### Table: net spin moments per atom of crystals of the Cu3Au type that contain nickel

We look at 7 crystals of the Cu3Au type that contain nickel. Their net spin moments per atom were calculated with PBE. The code was GPAW. Note on the mass column: it is taken from the formula, not from the calculations.

| crystal | net moment per atom (μB) | mean atomic mass (u) |
|---|---|---|
| NiPt3 | 0.00 | 161 |
| NiIr3 | 0.30 | 159 |
| InNi3 | 0.18 | 73 |
| GaNi3 | 0.20 | 61 |
| ZnNi3 | 0.31 | 60 |
| FeNi3 | 1.20 | 58 |
| Fe3Ni | 2.06 | 57 |

The largest net spin moment per atom in the table belongs to Fe3Ni. The smallest belongs to NiPt3. There is a tendency here. A larger net spin moment per atom mostly means a lower mean atomic mass. The tendency does not hold for NiIr3 and InNi3. The net spin moment per atom is 0.30 μB for NiIr3 and 0.18 μB for InNi3. The mean atomic mass is 159 u for NiIr3 and 73 u for InNi3, so higher for NiIr3.